The table lists the elastic constant C33 and volume per atom of 17 crystals that contain gold, calculated with PET-MAD-S 1.6 in UPET 0.3.1.

| crystal | structure | C33 (GPa) | volume per atom (Å³) |
|---|---|---|---|
| CdAg2Au | P-3m1 | 138.8 | 18.152 |
| AgAuPdSn2 | P3m1 | 117.5 | 20.782 |
| Ag3Au2 | R-3m | 160.7 | 17.550 |
| AgAuPd2Sn2 | P-3m1 | 174.9 | 18.217 |
| ZrZn2AuPd4 | R-3m | 201.3 | 15.806 |
| SrZnAu5 | I-4m2 | 166.5 | 19.756 |
| CuAuSn2 | R-3 | 149.6 | 20.878 |
| NbAu3 | P4/mmm | 163.9 | 17.790 |
| La2InAu2Ge | P3m1 | 72.3 | 25.187 |
| AuRu | WC type | 275.3 | 15.401 |
| Rb2KAu3Sb2 | R-3m | 45.3 | 32.693 |
| MgAl2AgAu2 | P-3m1 | 110.9 | 16.873 |
| InAgAuSn | P3m1 | 119.8 | 22.871 |
| Cu3AuSn4 | P-3m1 | 155.6 | 19.707 |
| La2Au2GePb | P3m1 | 65.2 | 25.770 |
| Ba2AuClO2 | R-3m | 56.1 | 26.190 |
| InAu3Sb2 | I4/mmm | 58.9 | 23.328 |

Where the volume per atom is larger, the elastic constant C33 is mostly lower. SrZnAu5 and MgAl2AgAu2 go against this tendency. The volume per atom of SrZnAu5 is larger (19.756 Å³ against 16.873 Å³), yet its elastic constant C33 is higher: 166.5 GPa against 110.9 GPa. Averaged over the 3 crystals that contain indium, the elastic constant C33 is 83.7 GPa. For the rest it is 141.5 GPa.